Computed maximum atomic spin moment and formation energy for a set of crystals that contain cobalt

The following table lists 15 crystals that contain cobalt together with their maximum atomic spin moment and formation energy, values that were obtained from PBE calculations carried out in VASP.

```
crystal,max. spin moment of an atom (μB),formation energy (eV/atom)
MnFe4Co2Ni3 (P4mm),2.63,0.000
Fe5CoSe6 (P-3m1),2.40,-0.089
CdCoTe2 (P-4m2),1.91,-0.097
Co3Ag (P6_3/mmc),1.76,0.311
CoCuRu (Imm2),1.03,0.249
V2Co7Mo4 (R-3m),0.97,-0.059
Sr3Co4Sb4 (Fmm2),0.86,-0.423
Ca2GaCo2 (C2/c),0.77,-0.106
Co3Tc (Cu3Au type),0.52,0.104
NaMgCo6Si4 (Imm2),0.00,-0.301
GaCoSn2 (Cmce),0.00,-0.094
Y2Al9Co3 (Cmcm),0.00,-0.564
YGaCo (Pnma),0.00,-0.496
Hf9CrCoMo3 (P6_3/mmc),0.00,-0.150
TaCoSi2 (Pnma),0.00,-0.342
```

As a rough tendency, rather than a strict rule, the maximum atomic spin moment is larger for those crystals whose formation energy is higher. An exception can be seen in GaCoSn2 compared with Sr3Co4Sb4, since GaCoSn2 has a higher formation energy (−0.094 eV/atom as opposed to −0.423 eV/atom) but a smaller maximum atomic spin moment (0.00 μB as opposed to 0.86 μB).